### A table of volume per atom and density for crystals that contain tantalum

We calculated the volume per atom and density of 9 crystals that contain tantalum with PBE, using VASP. The results are shown in the table below. The mean atomic mass is given for reference. It follows from the formula and is not something the calculations produce.

```
crystal     structure  volume per atom (Å³)  density (g/cm³)  mean atomic mass (u)
La2Ta          P6/mmm                 28.13              9.0                   153
SmTa3Cl2         R-3m                 24.45              8.6                   127
RbTaAs2        P6/mmm                 35.60              4.9                   104
TaSi         P6_3/mmc                 20.96              8.3                   105
Ta2C        CdI2 type                 13.98             14.8                   125
Li3Ta2O        P6/mmm                 15.32              7.2                    66
Li2Ta          P6/mmm                 13.84              7.8                    65
Ta2Ru     cubic Laves                 17.63             14.5                   154
La4TaO          F-43m                 28.33              7.4                   125
```

Comparing any two crystals in the table, the one with the higher density will usually have the higher mean atomic mass too. This is a general pattern rather than a rule without exceptions. We can see an exception when we compare Ta2C with La2Ta. Ta2C has the higher density (14.8 g/cm³ against 9.0 g/cm³), and yet its mean atomic mass of 125 u is lower than the 153 u of La2Ta. At first it may seem odd that La2Ta is less dense than Ta2C while having heavier atoms. The explanation lies in the space each atom occupies: 28.13 Å³ in La2Ta against 13.98 Å³ in Ta2C. Since density is mean atomic mass over volume per atom, this is enough to make La2Ta the less dense crystal.